**The change in volume per atom and distance to the site's neighbours of point defects in crystals that contain lead**

Using UPET 0.3.1 with PET-OMAD-S, the change in volume per atom and distance to the site's neighbours were computed for 8 point defects in crystals that contain lead. The table below summarises the results.

```
crystal,crystal structure,defect,change in volume (%),mean distance to neighbours (Å)
SnPb4Te5,R-3m,25% In,-2.823,3.096
PbSe,I4/mmm,"12.5% Au, +1% biaxial strain in the (001) plane",-2.650,2.996
SnPb4Se5,R-3m,25% Sb,-2.211,2.921
Zr3Hf2Pb,P-6m2,16.7% Ti,-2.065,3.085
Sn4PbSe5,I4/mmm,12.5% Cu,-1.767,2.816
Rh3Pb2S2,R-3m,"N-doped, cell of 28 atoms",-1.587,2.001
TaPbS2,P6_3/mmc,12.5% Ga,-1.043,2.833
Sc3PbC,P4/mmm,"12.5% N, −1.5% biaxial strain in the (001) plane",-0.282,2.237
```

The largest change in volume per atom in the table was that of Sc3PbC with 12.5% N (-0.282 %), and the smallest was that of SnPb4Te5 with 25% In (-2.823 %). The table showed a tendency for the distance to the site's neighbours to be smaller in crystals where the change in volume per atom was larger. One exception was Zr3Hf2Pb with 16.7% Ti, whose change in volume per atom of -2.065 % was larger than the -2.650 % of PbSe with 12.5% Au, while its distance to the site's neighbours, 3.085 Å, was larger than that of PbSe with 12.5% Au, 2.996 Å. A mean change in volume per atom of -2.267 % was found for the 3 crystals that contain tin, against -1.525 % for the rest.